## Calculated surface energy and density of states near the Fermi level of films with (010) faces

Here we compare 11 films with (010) faces. For each, the table gives the surface energy and density of states near the Fermi level. These were calculated with PBEsol, using CP2K 2026.2.

| crystal | crystal structure | film | surface energy (J/m²) | DOS within 0.2 eV of the Fermi level (states/eV per atom) |
|---|---|---|---|---|
| CrPbO4(010) | Cmmm | 6.7 Å | 0.47 | 0.42 |
| MgAl5(010) | C2/m | 8.8 Å | 1.02 | 0.42 |
| VRuO4(010) | Cmmm | 9.9 Å | 1.03 | 0.71 |
| IrWO4(010) | Cmmm | 6.7 Å | 1.24 | 0.80 |
| YNi(010) | Pnma | 8.1 Å | 1.47 | 0.75 |
| SiGeC(010) | Imm2 | 5.1 Å | 1.70 | 0.42 |
| Ti2SiGe(010) | P-6m2 | 5.2 Å | 1.85 | 0.91 |
| Mo2Si3Ge(010) | Amm2 | 4.6 Å | 2.20 | 0.63 |
| Hf3P2(010) | Pnma | 7.1 Å | 2.33 | 0.63 |
| ZrTiSi2(010) | Pmc2_1 | 15.4 Å | 2.55 | 0.62 |
| VW2Si6(010) | Immm | 11.7 Å | 2.72 | 0.60 |

The density of states near the Fermi level and the surface energy show no clear relation in this table.